## Table of maximum gap near the Fermi level, maximum shift of a host atom and defect formation energy for magnesium interstitials in crystals that contain sulfur

My calculations with PBEsol in VASP gave the maximum gap near the Fermi level, maximum shift of a host atom and defect formation energy of the 7 magnesium interstitials in crystals that contain sulfur shown in the table.

| crystal | crystal structure | defect | max. gap near the Fermi level (eV) | max. shift of a host atom (Å) | defect formation energy (eV) |
|---|---|---|---|---|---|
| MgAl2Se2S2 | I4_1md | Mg interstitial, cell of 29 atoms | 0.905 | 1.735 | 1.47 |
| Mg2Zn2SeS3 | P3m1 | Mg interstitial, cell of 33 atoms | 0.625 | 2.838 | 1.07 |
| Mg3SeS2 | I-4m2 | Mg interstitial, cell of 31 atoms | 2.134 | 0.465 | 2.89 |
| Mg6SeS5 | P3m1 | Mg interstitial, cell of 37 atoms | 2.096 | 0.434 | 2.61 |
| MgZnSeS | P3m1 | Mg interstitial, cell of 49 atoms | 1.082 | 2.622 | 1.10 |
| MgS | wurtzite | Mg interstitial, +1.6% biaxial strain in the (0001) plane, cell of 37 atoms | 2.598 | 0.362 | 6.08 |
| MgCd2SeS2 | Cm | Mg interstitial, −2.4% biaxial strain in the (11-20) plane, cell of 25 atoms | 0.746 | 1.737 | 1.40 |

The maximum gap near the Fermi level ranges from 0.625 eV for the Mg interstitial in Mg2Zn2SeS3 to 2.598 eV for the Mg interstitial in MgS. When I compared the maximum gap near the Fermi level with the defect formation energy, a larger maximum gap near the Fermi level was most of the time linked to a higher defect formation energy. I noticed at least one case that does not fit. With 1.082 eV, the maximum gap near the Fermi level of the Mg interstitial in MgZnSeS is larger than the 0.905 eV of the Mg interstitial in MgAl2Se2S2, but the defect formation energy of the Mg interstitial in MgZnSeS is lower, at 1.10 eV against 1.47 eV. The defects are neutral, and their energies are for atoms exchanged with the pure elements.